## Calculated product of resistivity and mean free path and formation energy of crystals that contain indium

Listed here are 7 crystals that contain indium with their product of resistivity and mean free path and formation energy. The values were calculated with r2SCAN, using the unnamed plane-wave code.

| crystal | structure | resistivity × mean free path (×10⁻¹⁶ Ω m²) | formation energy (eV/atom) |
|---|---|---|---|
| InCu5 | P-62m | 8.5 | 0.016 |
| InAg5 | P-62m | 11.2 | -0.038 |
| InAu2 | I4/mmm | 9.3 | -0.180 |
| InPd5 | P-62m | 10.8 | -0.343 |
| Ba3InO | Pm-3m | 16.6 | -1.400 |
| Sr3InO | Pm-3m | 21.9 | -1.462 |
| Ca3InO | Pm-3m | 15.6 | -1.573 |

The product of resistivity and mean free path ranges from 8.5 ×10⁻¹⁶ Ω m² for InCu5 to 21.9 ×10⁻¹⁶ Ω m² for Sr3InO. There is a general tendency for the formation energy to be lower in crystals with a larger product of resistivity and mean free path. The tendency does not hold for InAg5 and InAu2. With a product of resistivity and mean free path of 11.2 ×10⁻¹⁶ Ω m², InAg5 exceeds InAu2 (9.3 ×10⁻¹⁶ Ω m²), while its formation energy of -0.038 eV/atom is higher than the -0.180 eV/atom of InAu2. Averaged over the 3 crystals that contain oxygen, the product of resistivity and mean free path is 18.0 ×10⁻¹⁶ Ω m². The remaining crystals average 9.9 ×10⁻¹⁶ Ω m². Descending a group in one element gives the series Ca3InO 15.6 ×10⁻¹⁶ Ω m², Sr3InO 21.9 ×10⁻¹⁶ Ω m², Ba3InO 16.6 ×10⁻¹⁶ Ω m², yet the product of resistivity and mean free path follows no single direction.